# On the mean nearest-neighbour distance, formation energy and density of crystals that contain phosphorus

The following table holds calculated mean nearest-neighbour distance, formation energy and density for 11 crystals that contain phosphorus. The calculations used PBEsol and were run in the unnamed code. Only the mean atomic mass comes from the formula. It is not an outcome of the calculations.

| crystal | mean nearest-neighbour distance (Å) | formation energy (eV/atom) | density (g/cm³) | mean atomic mass (u) |
|---|---|---|---|---|
| NaMgPO3 (Cmcm) | 1.8725 | −1.6585 | 2.711 | 21.04 |
| Al3AsP2 (Cc) | 2.3815 | −0.5295 | 2.842 | 36.30 |
| SnP3 (R-3m) | 2.3415 | −0.0614 | 4.357 | 52.91 |
| In6As5P (Cm) | 2.6064 | −0.1930 | 5.465 | 91.21 |
| GaB3Sb2AsP (Pm) | 2.1298 | 0.2174 | 5.503 | 56.45 |
| In4B2As5P (P1) | 2.2337 | 0.0060 | 5.574 | 73.87 |
| Ga2PC2 (I4/mmm) | 1.9661 | 0.9335 | 5.646 | 38.89 |
| YAg2P2 (I4/mmm) | 2.5905 | −0.5094 | 6.817 | 73.32 |
| AlFe6PN2 (I-42m) | 1.9600 | −0.4036 | 7.155 | 42.10 |
| Lu2BiP (P4/nmm) | 2.6914 | −0.8064 | 8.974 | 147.47 |
| WP (wurtzite) | 2.3881 | 0.0614 | 11.259 | 107.41 |

No crystal here exceeds Ga2PC2 in formation energy, and none falls below NaMgPO3. Between density and formation energy, the values in the table reveal no clear connection.

Calculations of this kind do not show whether all of these crystals can be made, and some of them exist only on paper.